**Results for crystals of space group P-4m2: elastic constant C11 and lattice parameter a**

The following table gives the elastic constant C11 and lattice parameter a of 10 crystals of space group P-4m2, as calculated in GPAW with LDA.

```
crystal	C11 (GPa)	a (Å)
ZnHg3Te4	76.0	4.4565
SiGe3	160.9	3.9390
GaInP2	144.9	3.9681
ZnCdSe2	100.5	4.0655
GaInAs2	116.8	4.1120
MgZnO2	232.3	3.1934
InBP2	183.7	3.5278
ZnCdTe2	82.6	4.3568
In2SbP	98.4	4.3266
GaInSb2	87.0	4.4032
```

The lattice parameter a and the elastic constant C11 mostly move in opposite directions. A crystal with a larger lattice parameter a usually has a lower elastic constant C11. One exception: GaInAs2 has a larger lattice parameter a than ZnCdSe2 (4.1120 Å against 4.0655 Å), while the elastic constant C11 of GaInAs2 is higher (116.8 GPa against 100.5 GPa). The highest elastic constant C11 in the table belongs to MgZnO2 (232.3 GPa), and the lowest belongs to ZnHg3Te4 (76.0 GPa).